### Worked example: densities of states near the Fermi level of crystals of two elements

The densities of states near the Fermi level of 10 crystals of two elements appear in the table that follows. They come from calculations with r2SCAN+rVV10, carried out in VASP 6.6.1. It should be borne in mind that the atomic positions and cell shapes come from a prior relaxation with r2SCAN. The mean atomic mass column is obtained from the formula alone, not from the computed results.

| crystal | DOS within 0.2 eV of the Fermi level (states/eV per atom) | mean atomic mass (u) |
|---|---|---|
| W3Mo2 (Fmmm) | 0.47 | 148.68 |
| TiCu2 (Cmcm) | 0.52 | 58.32 |
| PtRu (WC type) | 1.34 | 148.07 |
| Cu2Ge (P-62m) | 0.28 | 66.57 |
| RuMo3 (P2_1/m) | 0.85 | 97.23 |
| VC (rock salt) | 0.54 | 31.48 |
| Ge5Sn (P3m1) | 0.03 | 80.31 |
| IrO2 (rutile) | 0.48 | 74.74 |
| RhGe (P2_13) | 0.25 | 87.77 |
| TaGe2 (I4/mmm) | 0.26 | 108.74 |

The highest density of states near the Fermi level in the table belongs to PtRu, at 1.34 states/eV per atom, and the lowest to Ge5Sn, at 0.03 states/eV per atom. Knowing the density of states near the Fermi level of a crystal in this table tells us little about its mean atomic mass. Averaged over the 4 crystals that contain germanium, the density of states near the Fermi level comes to 0.21 states/eV per atom, compared with 0.70 states/eV per atom for the rest.